## Films that contain zinc: surface energy, band gap and work function

The table gives calculated values for 18 films that contain zinc. It shows the surface energy, band gap and work function. We used PBE in VASP for all of them.

| crystal | crystal structure | film | surface energy (J/m²) | band gap (eV) | work function (eV) |
|---|---|---|---|---|---|
| LiZn(111) | Fd-3m | 10.7 Å | 0.684 | 0.00 | 2.8 |
| LaZn(110) | CsCl type | 8.0 Å | 0.765 | 0.00 | 3.1 |
| MgZn(100) | Pmmn | 7.8 Å | 0.677 | 0.00 | 3.5 |
| Mg4ZnPd(100) | C2/m | 5.0 Å | 0.713 | 0.00 | 3.5 |
| NaZnSb(100) | P4/nmm | 11.2 Å | 0.342 | 0.00 | 3.6 |
| SrZn2Si2(010) | Imm2 | 4.4 Å | 0.686 | 0.00 | 3.8 |
| ZnAl(11-20) | R-3m | 7.2 Å | 0.787 | 0.00 | 3.9 |
| ScZn3(0001) | P6_3/mmc | 8.8 Å | 1.067 | 0.00 | 4.0 |
| ZnIn2(101) | I4/mcm | 4.4 Å | 0.482 | 0.00 | 4.0 |
| ZnGa8Pt(010) | C222 | 17.3 Å | 0.575 | 0.00 | 4.0 |
| ZnAl3(111) | Cu3Au type | 11.6 Å | 0.749 | 0.00 | 4.1 |
| Nb3ZnNi(110) | I4mm | 4.7 Å | 1.796 | 0.00 | 4.4 |
| Zn3Cu(0001) | P6_3/mmc | 6.4 Å | 0.825 | 0.00 | 4.4 |
| ZnNi(110) | P4/mmm | 11.5 Å | 1.571 | 0.00 | 4.5 |
| TiZn2Ni2Au(110) | P4mm | 6.3 Å | 1.311 | 0.00 | 4.5 |
| ZnO(110) | rock salt | 4.6 Å | 1.523 | 0.00 | 5.0 |
| ZnNiCuPt(110) | Pmm2 | 4.3 Å | 1.315 | 0.00 | 5.0 |
| ZnTeO4(100) | Pnma | 14.6 Å | 1.021 | 0.00 | 5.9 |

- Of all the crystals, Nb3ZnNi(110) has the highest surface energy (1.796 J/m²). NaZnSb(100) has the lowest surface energy (0.342 J/m²).
- The surface energy and the work function tend to rise together. A crystal with a higher surface energy usually has a larger work function too.
- The trend does not hold for LaZn(110) and ZnIn2(101). LaZn(110) has a surface energy of 0.765 J/m² and ZnIn2(101) one of 0.482 J/m². Still, the work function of LaZn(110) is smaller: 3.1 eV against 4.0 eV.
- 4 crystals in the table contain nickel. Their mean surface energy is 1.498 J/m². The other crystals have a mean surface energy of 0.778 J/m².